Calculated values of electron affinity, ionisation energy and band gap for films with (010) faces

For 11 films with (010) faces, the electron affinity, ionisation energy and band gap were calculated with LDA using VASP 6.6.1. The results are tabulated below. All structures were taken from prior relaxations with PBEsol.

| crystal | crystal structure | film | electron affinity (eV) | ionisation energy (eV) | band gap (eV) |
|---|---|---|---|---|---|
| LaTaO4(010) | C2/c | 17.1 Å | 3.5 | 7.186 | 3.68 |
| Si2N2O(010) | Cmc2_1 | 8.3 Å | 3.9 | 6.829 | 2.95 |
| SrCaH4(010) | Pmc2_1 | 20.8 Å | 1.4 | 4.060 | 2.64 |
| AlGa2In2P5(010) | Imm2 | 4.0 Å | 4.0 | 5.570 | 1.54 |
| Pb3SeS2(010) | Immm | 6.0 Å | 3.3 | 4.602 | 1.29 |
| HfSiO4(010) | Cmmm | 9.8 Å | 6.2 | 7.120 | 0.92 |
| Ge2SnSe3(010) | Cm | 8.0 Å | 4.3 | 4.983 | 0.73 |
| Ge3TeSeS(010) | Cm | 7.9 Å | 4.3 | 5.022 | 0.69 |
| SnS(010) | Pnma | 6.0 Å | 4.5 | 5.149 | 0.67 |
| Ge2TeS(010) | Cm | 9.9 Å | 4.4 | 4.913 | 0.54 |
| BiSbTe2Se(010) | Cm | 8.5 Å | 4.5 | 4.901 | 0.39 |

Where the band gap was larger, the electron affinity was usually smaller. Against this, HfSiO4(010) had a larger band gap than Ge2TeS(010) (0.92 eV and 0.54 eV), while its electron affinity was larger (6.2 eV and 4.4 eV). Averaged over the 3 crystals that contain oxygen, the band gap was 2.52 eV, against 1.06 eV for the rest.